**Table: distance to the site's neighbours and change in volume per atom of point defects in crystals that contain antimony**

We look at 18 point defects in crystals that contain antimony. Their distance to the site's neighbours and change in volume per atom were calculated with MACE-MPA-0. The code was MACE.

| crystal | crystal structure | defect | mean distance to neighbours (Å) | change in volume (%) |
|---|---|---|---|---|
| Tl3SbTe3 | R3m | 16.7% Zn | 3.9448 | 2.41 |
| Th2SbN2 | I4/mmm | Bi-doped, −2% biaxial strain in the (001) plane, cell of 25 atoms | 3.8831 | 0.73 |
| SrHfSb4 | Aem2 | Sc-doped, cell of 24 atoms | 3.1346 | 0.86 |
| AlGa2InSb4 | Pm | Pb-doped, cell of 32 atoms | 2.9219 | 0.64 |
| RuSb2 | Pnnm | 6.25% Sn | 2.9107 | 0.12 |
| AlSb | wurtzite | Sn-doped, cell of 36 atoms | 2.8412 | 0.93 |
| ScPtSb | half-Heusler | Au-doped, cell of 24 atoms | 2.8232 | 0.87 |
| ScNiSb | half-Heusler | 25% Ag | 2.7703 | 4.08 |
| In3SbAs2 | Cm | 16.7% Cd | 2.7347 | −0.47 |
| Ga2SbAs | P3m1 | Cd-doped, cell of 36 atoms | 2.7242 | 0.91 |
| FeMoSbP | Pm | 25% W | 2.6987 | 0.07 |
| TaRuSb | half-Heusler | Ir-doped, cell of 24 atoms | 2.6956 | 0.16 |
| LaZnSbO | P4/nmm | S-doped, cell of 32 atoms | 2.6503 | 3.08 |
| MnNiSb | half-Heusler | Pb-doped, cell of 24 atoms | 2.6277 | 1.11 |
| AlIn3Sb2P2 | Cm | Si-doped, cell of 32 atoms | 2.4578 | −0.22 |
| Al6SbAs5 | P3m1 | Si-doped, cell of 48 atoms | 2.4427 | −0.75 |
| LaFe4Sb12 | Im-3 | 4.17% Si | 2.3653 | −1.10 |
| CaSb2O6 | P-31m | 16.7% N | 2.0637 | 2.55 |

- Tl3SbTe3 with 16.7% Zn has the largest distance to the site's neighbours, at 3.9448 Å. CaSb2O6 with 16.7% N has the smallest, at 2.0637 Å.
- Distance to the site's neighbours does not tell us much about change in volume per atom here. There is no clear pattern.
- The distance to the site's neighbours of FeMoSbP with 25% W is 2.6987 Å. For S-doped LaZnSbO, it is 2.6503 Å, nearly the same. But the change in volume per atom values are 0.07 % and 3.08 %.